This section reports calculated ionisation energy, band gap and electron affinity for 11 films that contain gallium. All values were obtained with WC as implemented in SIESTA. The atomic positions and cell parameters were fixed at the result of a preceding relaxation with PBEsol.

| crystal | crystal structure | film | ionisation energy (eV) | band gap (eV) | electron affinity (eV) |
|---|---|---|---|---|---|
| VGaC2(11-20) | P6_3mc | 4.9 Å | 4.30 | 0.4 | 3.9 |
| GaIn4Sb5(100) | Imm2 | 4.6 Å | 4.73 | 1.1 | 3.6 |
| GaIn4As5(11-20) | R3m | 8.5 Å | 4.92 | 1.0 | 3.9 |
| AlGaSbAs(11-20) | P3m1 | 8.4 Å | 4.97 | 1.2 | 3.8 |
| Ga5As4P(11-20) | R3m | 4.0 Å | 5.21 | 1.7 | 3.6 |
| Ga4Se5S(010) | – | 12 Å, S at the surface | 5.28 | 1.3 | 4.0 |
| Ga3AlAs4(11-20) | P3m1 | 6.0 Å | 5.32 | 0.9 | 4.5 |
| AlGaPN(11-20) | P3m1 | 3.5 Å | 5.51 | 2.5 | 3.1 |
| Al5GaN6(10-10) | P31m | 14.1 Å | 5.87 | 3.0 | 2.8 |
| Al2Ga2GeO8(001) | C2/m | 7.6 Å | 6.75 | 1.2 | 5.5 |
| GaPO4(100) | I-4 | 7.4 Å | 8.53 | 3.2 | 5.3 |

Of the crystals in the table, GaPO4(100) has the largest band gap at 3.2 eV, and VGaC2(11-20) the smallest at 0.4 eV. A larger band gap mostly goes together with a higher ionisation energy in this table. Not every pair follows the trend, however. AlGaSbAs(11-20) has a larger band gap than Ga3AlAs4(11-20), with 1.2 eV compared with 0.9 eV, but its ionisation energy of 4.97 eV is lower than the 5.32 eV of Ga3AlAs4(11-20). Among the crystals in the table, 3 contain phosphorus. Their mean band gap is 2.5 eV, while that of the rest is 1.3 eV.